**Calculated density, formation energy and mean nearest-neighbour distance for crystals of space group P4/mmm that contain selenium**

Calculations with PBE in GPAW give the density, formation energy and mean nearest-neighbour distance shown here. The set holds 9 crystals of space group P4/mmm that contain selenium. Mean atomic mass needs no calculation. The formula alone gives it.

| crystal | density (g/cm³) | formation energy (eV/atom) | mean atomic mass (u) | mean nearest-neighbour distance (Å) |
|---|---|---|---|---|
| InAuSe | 7.5 | 0.1036 | 130.25 | 2.80 |
| CdSnTeSe | 6.5 | -0.3512 | 109.42 | 3.01 |
| Zn2Ge2Te3Se | 6.3 | -0.1575 | 92.22 | 2.78 |
| Ba2AlPSe6 | 5.2 | -0.8757 | 80.64 | 2.72 |
| Li3TlTe2Se | 4.6 | -0.5489 | 79.91 | 2.88 |
| SrTi2SnSe6 | 5.1 | -0.8864 | 77.59 | 2.70 |
| Ca2ZnCdSe4 | 4.9 | -1.1602 | 71.73 | 2.89 |
| LiInSe | 4.3 | -0.5104 | 66.91 | 2.69 |
| SrFeSe2N | 5.5 | -0.4474 | 63.08 | 2.38 |

There is a tendency here. Crystals with a higher density mostly show a higher formation energy too. Take SrTi2SnSe6 and LiInSe. SrTi2SnSe6 has the higher density, 5.1 g/cm³ against 4.3 g/cm³. But its formation energy is lower, -0.8864 eV/atom against -0.5104 eV/atom. The highest formation energy belongs to InAuSe (0.1036 eV/atom). The lowest formation energy belongs to Ca2ZnCdSe4 (-1.1602 eV/atom).